Gap between filled and empty levels and maximum shift of a host atom of point defects in crystals that contain aluminium

Here you find 11 point defects in crystals that contain aluminium, each with its gap between filled and empty levels and maximum shift of a host atom. These numbers come from r2SCAN+D3(BJ) calculations run in the unnamed code.

```
crystal	crystal structure	defect	gap between filled and empty levels (eV)	max. shift of a host atom (Å)
NaLiAl2Se4	C222_1	Al vacancy (site 1 of 2), cell of 31 atoms	0.0	1.609
Al2Se5	C2/m	Al interstitial, cell of 36 atoms	0.0	1.479
AlB2PN2	Cm	N vacancy (next to 2 B), cell of 35 atoms	0.0	0.595
Al4Ga2P3N3	P3m1	Cu interstitial, cell of 49 atoms	0.0	0.374
Al3B2AsP4	R3m	B-on-Al antisite (site 3 of 3), cell of 40 atoms	0.5	0.276
Sc2AlGaO6	R3	Sc vacancy (site 2 of 2), cell of 39 atoms	0.2	0.190
ScAlGa2O6	R3	Al-on-Sc antisite, cell of 40 atoms	4.7	0.175
AlGaIn2O6	P-6m2	O vacancy (next to 1 Al), cell of 29 atoms	1.0	0.168
YAl6GaIn4N12	P1	N vacancy (site 8 of 12), cell of 23 atoms	0.0	0.156
AlGaO3	C2/m	O vacancy (next to 1 Al and 3 Ga), cell of 29 atoms	3.2	0.150
Y3Sc2Al3O12	Ia-3d	Sc-on-Y antisite, cell of 80 atoms	4.6	0.103
```

Crystals with a larger maximum shift of a host atom mostly have a smaller gap between filled and empty levels. An exception: the B-on-Al antisite in Al3B2AsP4 has a maximum shift of a host atom of 0.276 Å and the N vacancy in YAl6GaIn4N12 one of 0.156 Å, so the maximum shift of a host atom of the B-on-Al antisite in Al3B2AsP4 is larger. Even so, the gap between filled and empty levels of the B-on-Al antisite in Al3B2AsP4 (0.5 eV) is larger than that of the N vacancy in YAl6GaIn4N12 (0.0 eV).